The density, formation energy and mean nearest-neighbour distance of crystals of space group Imm2

What follows is a set of 18 crystals of space group Imm2, with the density, formation energy and mean nearest-neighbour distance of each worked out by calculation with PBEsol in GPAW. It is worth remembering that such calculations say nothing about whether every one of these crystals can be synthesised. Some are known only as predictions.

| crystal | density (g/cm³) | formation energy (eV/atom) | mean nearest-neighbour distance (Å) |
|---|---|---|---|
| NaLiGe2 | 2.828 | 0.1024 | 2.57 |
| NiSi2P3 | 3.369 | -0.3031 | 2.20 |
| CsRbGa2BrCl5 | 3.630 | -1.4484 | 2.70 |
| K2OsBr2Cl4 | 3.972 | -1.1566 | 2.61 |
| Ga2InAsP2 | 4.724 | -0.2893 | 2.43 |
| SiGe4 | 4.738 | 0.0120 | 2.43 |
| Sn2SeS3 | 4.784 | -0.4234 | 2.59 |
| AlGa2Sb2As | 5.031 | -0.1961 | 2.53 |
| BaSr3BiSb | 5.305 | -0.8105 | 3.38 |
| Ge2Sn3C | 6.040 | 0.3651 | 2.26 |
| Ge2SnTeSe2 | 6.150 | -0.2428 | 2.76 |
| GeSb2Te3Se | 6.187 | -0.0372 | 2.78 |
| ZrHfSi2SeS | 7.045 | -1.2070 | 2.62 |
| HfTaNb2Si8 | 7.074 | -0.4922 | 2.52 |
| HfWSi2O8 | 7.684 | -2.5362 | 1.81 |
| PtGe2Te2Se | 7.774 | -0.0405 | 2.56 |
| ScTaNb2Mn2 | 9.091 | -0.0320 | 2.63 |
| TaVC2 | 10.324 | -0.1561 | 2.14 |

TaVC2 has the highest density in the table, 10.324 g/cm³, and NaLiGe2 the lowest density, 2.828 g/cm³. There is no obvious pattern linking the mean nearest-neighbour distance to the density in this set. Although K2OsBr2Cl4 and ScTaNb2Mn2 barely differ in mean nearest-neighbour distance (2.61 Å and 2.63 Å), their density is clearly different (3.972 g/cm³ and 9.091 g/cm³). Those 3 crystals that contain tantalum come out at 8.830 g/cm³ for the mean density, and the remaining crystals at 5.284 g/cm³.